### Crystals that contain niobium: mean nearest-neighbour distance and formation energy

What follows is a table of mean nearest-neighbour distance and formation energy for 9 crystals that contain niobium, computed with PBEsol in SIESTA.

```
crystal,mean nearest-neighbour distance (Å),formation energy (eV/atom)
Ta4Nb4P3C5 (Cm),2.29,-0.36
Nb3Cu4 (I4/mmm),2.60,0.17
TaNbW2O8 (Cmm2),1.99,-2.46
Sr2ZrNbO6 (P4/mmm),2.19,-3.26
BaSrTiNbO6 (Pmmm),2.16,-3.33
Nb2AlC (P6_3/mmc),2.35,-0.60
TiNbMo2 (Heusler),2.74,-0.10
TaNbSb2 (C2),2.78,-0.05
TaNbC2 (P-6),2.15,-0.15
```

There is a tendency for a higher formation energy to go with a larger mean nearest-neighbour distance. It is a tendency, not a strict rule. Compare TaNbW2O8 with BaSrTiNbO6: the formation energy is -2.46 eV/atom for TaNbW2O8 and -3.33 eV/atom for BaSrTiNbO6, so TaNbW2O8 has the higher formation energy. Even so, its mean nearest-neighbour distance of 1.99 Å is smaller than the 2.16 Å of BaSrTiNbO6. The 3 crystals that contain oxygen have a mean formation energy of -3.02 eV/atom, the others one of -0.18 eV/atom.